We calculate the formation energy and longitudinal speed of sound of 19 crystals of three elements with PET-MAD-S 1.6, using UPET, and collect the results in the table below.

| crystal | structure | formation energy (eV/atom) | longitudinal speed of sound (km/s) |
|---|---|---|---|
| Mg3BN3 | P4/mmm | -1.02 | 8.268 |
| Ga5Sb3P2 | Imm2 | -0.30 | 4.572 |
| MgSnBi2 | R3m | -0.03 | 2.591 |
| Hf4CN2 | I4/mmm | -1.49 | 5.413 |
| NaMgF3 | cubic perovskite | -3.49 | 7.005 |
| MgPb2Se3 | P-3m1 | -0.91 | 3.528 |
| Al5SbP4 | Imm2 | -0.60 | 6.672 |
| Cu2AgSn | Pmmn | 0.07 | 3.829 |
| CaZnCu4 | Cmmm | -0.18 | 4.670 |
| NbSi3C4 | R3m | -0.16 | 9.483 |
| Nb3CN2 | C2/m | -1.03 | 7.279 |
| Cd6Se5S | P3m1 | -0.77 | 3.647 |
| HfSnS4 | Imma | -1.14 | 4.025 |
| YInN2 | P4/mmm | -0.96 | 6.592 |
| In3AsP2 | C222 | -0.37 | 4.432 |
| CuAuGe2 | P-3m1 | 0.11 | 3.858 |
| AlAuN2 | R3m | 0.15 | 5.137 |
| Mg5Te3Se2 | R3m | -1.22 | 4.068 |
| Cs2PtI6 | Fm-3m | -1.14 | 1.807 |

The formation energy goes up and down with no clear dependence on the longitudinal speed of sound. Averaged over the 3 crystals that contain copper, the formation energy comes to 0.00 eV/atom. The other crystals give a mean of -0.91 eV/atom. Of all entries, AlAuN2 shows the highest formation energy (0.15 eV/atom) and NaMgF3 the lowest (-3.49 eV/atom).